Computed Young's modulus and maximum zone-centre phonon frequency without LO shift of crystals of space group Cm

Given below: Young's modulus and maximum zone-centre phonon frequency without LO shift of 9 crystals of space group Cm. All values were calculated with PET-MAD-S 1.6, using UPET 0.3.1.

| crystal | Young's modulus (GPa) | max. phonon at Γ, no LO shift (cm⁻¹) |
|---|---|---|
| W3Si5Ge | 391.0 | 430.25 |
| VW3Si6Ge2 | 375.1 | 425.58 |
| Nb2V2CN3 | 300.9 | 698.18 |
| Y3Sc3AlN7 | 286.7 | 645.30 |
| ScGa2In3N6 | 171.2 | 657.70 |
| Ge3Sn5Pb2 | 51.3 | 238.21 |
| PtSnTe2S2 | 51.0 | 306.53 |
| Sn8Pb2Te5Se5 | 46.5 | 144.06 |
| Ge4Sn4Te7Se | 40.5 | 174.48 |

Young's modulus and maximum zone-centre phonon frequency without LO shift mostly rise together: a higher Young's modulus usually means a higher maximum zone-centre phonon frequency without LO shift. This does not hold for VW3Si6Ge2 and ScGa2In3N6. The Young's modulus of VW3Si6Ge2, 375.1 GPa, exceeds the 171.2 GPa of ScGa2In3N6, but the maximum zone-centre phonon frequency without LO shift of VW3Si6Ge2 is lower: 425.58 cm⁻¹ against 657.70 cm⁻¹. Of the crystals, 3 contain nitrogen. Their mean maximum zone-centre phonon frequency without LO shift is 667.06 cm⁻¹, against 286.52 cm⁻¹ for the others.